**Calculated elastic constant C12, effective electron mass and elastic constant C33 of crystals that contain phosphorus**

Shown below are 7 crystals that contain phosphorus with their elastic constant C12, effective electron mass and elastic constant C33. All values were calculated with optB88-vdW using CP2K.

| crystal | structure | C12 (GPa) | electron mass (mₑ) | C33 (GPa) |
|---|---|---|---|---|
| AlGa2As2P | I-4m2 | 20.93 | 0.1 | 106.19 |
| GaAlP2 | P-4m2 | 27.53 | 0.2 | 125.28 |
| AlInAsP | P3m1 | 42.14 | 0.1 | 134.52 |
| Al3BAs2P2 | P3m1 | 48.08 | 0.1 | 201.46 |
| ZnGeP2 | I-42d | 49.29 | 0.1 | 114.90 |
| B2PN | R3m | 102.99 | 0.4 | 591.38 |
| B2PN | P-6m2 | 221.92 | 0.3 | 34.10 |

The highest elastic constant C33 in the table belongs to B2PN (R3m) (591.38 GPa), the lowest to B2PN (P-6m2) (34.10 GPa). The elastic constant C33 does not follow the effective electron mass in any clear way for these crystals. Taking the 3 crystals that contain boron as a group, their mean elastic constant C33 is 275.65 GPa. The remaining crystals average 120.22 GPa.